All values below come from SevenNet-l3i5 calculations in SevenNet 0.13.0 and give the elastic constant C33, density, maximum zone-centre phonon frequency without LO shift and elastic constant C11 of 18 crystals that contain phosphorus.

\begin{tabular}{lrrrrr}
\hline
crystal & structure & C33 (GPa) & density (g/cm³) & max. phonon at Γ, no LO shift (cm⁻¹) & C11 (GPa) \\
\hline
Li2TaPO6 & P4/m & 436 & 5.5 & 919.09 & 308.32 \\
BaTaPO2 & P4/mmm & 284 & 7.4 & 374.18 & 288.01 \\
Sr2NbPO6 & P4/mmm & 282 & 5.2 & 607.12 & 281.60 \\
Ta2AsP & P-6m2 & 338 & 11.5 & 341.91 & 209.48 \\
GaAlP2 & P-4m2 & 115 & 3.2 & 392.66 & 143.54 \\
Ti2PBr & P-6m2 & 209 & 5.2 & 464.63 & 140.38 \\
Sr2NiCuP2 & P-6m2 & 93 & 4.8 & 260.63 & 133.34 \\
Ga2In3AsP4 & R3m & 116 & 4.6 & 344.76 & 110.01 \\
AlGa2In2P5 & R3m & 132 & 4.0 & 396.52 & 109.78 \\
Al3Ga2Sb2P3 & R3m & 114 & 3.8 & 416.65 & 108.50 \\
Al2In4As3P3 & P3m1 & 110 & 4.4 & 391.53 & 102.33 \\
In3SbAsP & P3m1 & 81 & 5.1 & 298.66 & 69.61 \\
Zn2PCl & P-6m2 & 72 & 3.8 & 246.00 & 66.91 \\
CaCdGeP2 & P6\_3mc & 81 & 4.0 & 266.29 & 60.25 \\
AlIn3Bi2P2 & R3m & 74 & 5.7 & 311.19 & 51.50 \\
Ba3MgP2O & P4/mmm & 104 & 3.7 & 445.97 & 47.44 \\
Ba3CdP2O & P4/mmm & 96 & 4.4 & 288.89 & 45.65 \\
Ge3Sn3P8 & R3 & 39 & 4.4 & 322.63 & 29.59 \\
\hline
\end{tabular}

As a rule, where the elastic constant C11 is higher, the elastic constant C33 is higher too. Not every pair follows the rule. The elastic constant C11 of Zn2PCl is higher than that of Ba3CdP2O, 66.91 GPa against 45.65 GPa, yet its elastic constant C33, 72 GPa, is lower than that of Ba3CdP2O, 96 GPa. At the top in elastic constant C11 stands Li2TaPO6 with 308.32 GPa, at the bottom Ge3Sn3P8 with 29.59 GPa. Crystals that contain tantalum (3 in the table) average 268.60 GPa in elastic constant C11, against 100.03 GPa for the others.